The mean nearest-neighbour distance and formation energy of 18 crystals of space group R-3m were calculated with r2SCAN, using VASP, and are given in the table. The mean atomic mass column comes from the formula, not from the calculations.

| crystal | mean nearest-neighbour distance (Å) | formation energy (eV/atom) | mean atomic mass (u) |
|---|---|---|---|
| Ba2SrNb2O8 | 2.008 | -3.1902 | 52 |
| Mg2Ti3GaO8 | 1.986 | -2.9285 | 28 |
| HfNb3O8 | 2.129 | -2.8976 | 49 |
| NaCrO2 | 2.099 | -2.3006 | 27 |
| CaZrN2 | 2.318 | -1.8087 | 40 |
| YScAl2N4 | 2.160 | -1.6094 | 30 |
| Y3InN4 | 2.411 | -1.5138 | 55 |
| ZrHfS4 | 2.549 | -1.4894 | 66 |
| ZrHfSe4 | 2.668 | -1.1859 | 98 |
| Zr2AlRh4Sb | 2.649 | -0.9019 | 93 |
| Pb5Te2Se3 | 3.145 | -0.6066 | 153 |
| Ru2SiGe | 2.520 | -0.4208 | 76 |
| SrGaAg2 | 2.828 | -0.2690 | 93 |
| Sn2Te3S | 2.821 | -0.1896 | 109 |
| SnSb2Te2Se2 | 2.970 | -0.0984 | 111 |
| TaVSi2 | 2.472 | -0.0089 | 72 |
| CdFe6Si | 2.395 | 0.0827 | 59 |
| CuAg | 2.709 | 0.1423 | 86 |

On the whole, mean nearest-neighbour distance follows mean atomic mass: the higher the mean atomic mass, the larger the mean nearest-neighbour distance, with exceptions. Ba2SrNb2O8 and YScAl2N4 go against this: Ba2SrNb2O8 has the higher mean atomic mass (52 u against 30 u) but the smaller mean nearest-neighbour distance (2.008 Å against 2.160 Å). Of all entries, Pb5Te2Se3 has the largest mean nearest-neighbour distance, 3.145 Å, and Mg2Ti3GaO8 the smallest mean nearest-neighbour distance, 1.986 Å.